### Survey of lattice parameter a, density, density of states near the Fermi level and band gap across crystals of space group Fm-3m

The 6 crystals of space group Fm-3m considered here were each calculated with SCAN+rVV10, using VASP 6.6.1, and their lattice parameter a, density, density of states near the Fermi level and band gap are collected in the table.

| crystal | a (Å) | density (g/cm³) | DOS within 0.2 eV of the Fermi level (states/eV per atom) | band gap (eV) |
|---|---|---|---|---|
| Ga6Mo | 7.741 | 7.363 | 0.8 | 0.0 |
| Zn6Mo | 7.566 | 7.486 | 0.6 | 0.0 |
| AlCu3 | 5.731 | 7.680 | 0.3 | 0.0 |
| Ta3Nb | 6.547 | 15.047 | 1.3 | 0.0 |
| Ta3Mo | 6.462 | 15.724 | 1.0 | 0.0 |
| Ta3Ru | 6.378 | 16.486 | 0.6 | 0.0 |

The data suggest an inverse tendency: where the density is higher, the lattice parameter a is usually smaller. Ta3Mo and AlCu3 go against this tendency. Ta3Mo has the higher density of the two (15.724 g/cm³ against 7.680 g/cm³). Yet its lattice parameter a is larger: 6.462 Å against 5.731 Å. Among the crystals in the table, Ga6Mo has the largest lattice parameter a, at 7.741 Å, and AlCu3 has the smallest lattice parameter a, at 5.731 Å. Taking separately the 3 crystals that contain molybdenum, one finds a mean lattice parameter a of 7.256 Å for them and of 6.219 Å for the rest.